Calculations with PBEsol, performed in Quantum ESPRESSO, provide the mean nearest-neighbour distance and Fermi velocity of the 11 crystals of space group Pmm2 shown below. The chemical formula fixes the mean atomic mass, so this quantity requires no calculation.

```
crystal  mean nearest-neighbour distance (Å)  mean Fermi velocity (×10⁵ m/s)  mean atomic mass (u)
Au3Pd                                 2.8063                           8.806                174.33
AlInAsN                               2.1377                           7.310                 57.68
SiSnC2                                1.8449                           6.958                 42.70
Cu3Ir                                 2.5413                           3.809                 95.71
TaSiC2                                1.8128                           3.799                 58.26
LiBTeSe                               2.2518                           3.755                 56.08
TiPdGe2                               2.6320                           3.648                 74.89
NbRuN2                                2.1221                           3.500                 55.50
MnFe3                                 2.3850                           3.078                 55.62
CoPdGe2                               2.4367                           2.971                 77.65
HfCrN2                                2.1068                           2.346                 64.62
```

Crystals with a larger mean nearest-neighbour distance generally have a higher mean atomic mass as well. Compared with HfCrN2, MnFe3 has a larger mean nearest-neighbour distance (2.3850 Å versus 2.1068 Å) but a lower mean atomic mass (55.62 u versus 64.62 u), contrary to the general pattern. At 2.8063 Å, Au3Pd has the largest mean nearest-neighbour distance in the table, and TaSiC2, at 1.8128 Å, has the smallest.